# Mean nearest-neighbour distance, density of states near the Fermi level and density for a set of crystals of space group P4/mmm

The values below are calculated, not measured. They give the mean nearest-neighbour distance, density of states near the Fermi level and density of 9 crystals of space group P4/mmm, from r2SCAN runs in GPAW.

| crystal | mean nearest-neighbour distance (Å) | DOS within 0.2 eV of the Fermi level (states/eV per atom) | density (g/cm³) |
|---|---|---|---|
| Ta3Si5 | 2.724 | 0.75 | 9.47 |
| Mn2Pd5Pt | 2.768 | 0.82 | 11.58 |
| AgAu | 2.903 | 0.28 | 14.43 |
| CdCu | 2.733 | 0.25 | 9.31 |
| TiRu5W4 | 2.690 | 0.80 | 14.52 |
| ZrTaSi2 | 2.619 | 0.48 | 7.51 |
| BaAl2SnO6 | 2.010 | 0.14 | 6.26 |
| Ba2TiRuO6 | 2.162 | 0.15 | 6.70 |
| TaRuPb2O6 | 2.124 | 0.21 | 10.19 |

In most cases, a crystal with a higher density of states near the Fermi level also has a larger mean nearest-neighbour distance. This is a tendency, not a law. Among the departures from this tendency is TiRu5W4. Its density of states near the Fermi level of 0.80 states/eV per atom exceeds the 0.28 states/eV per atom of AgAu, whereas its mean nearest-neighbour distance (2.690 Å) is smaller than the 2.903 Å found for AgAu. A further case does not fit either. For ZrTaSi2 the density of states near the Fermi level is 0.48 states/eV per atom, and for CdCu it is 0.25 states/eV per atom. The density of states near the Fermi level of ZrTaSi2 is therefore higher. Its mean nearest-neighbour distance, however, is smaller: 2.619 Å for ZrTaSi2 and 2.733 Å for CdCu. AgAu has the largest mean nearest-neighbour distance in the table, 2.903 Å. BaAl2SnO6 has the smallest, 2.010 Å.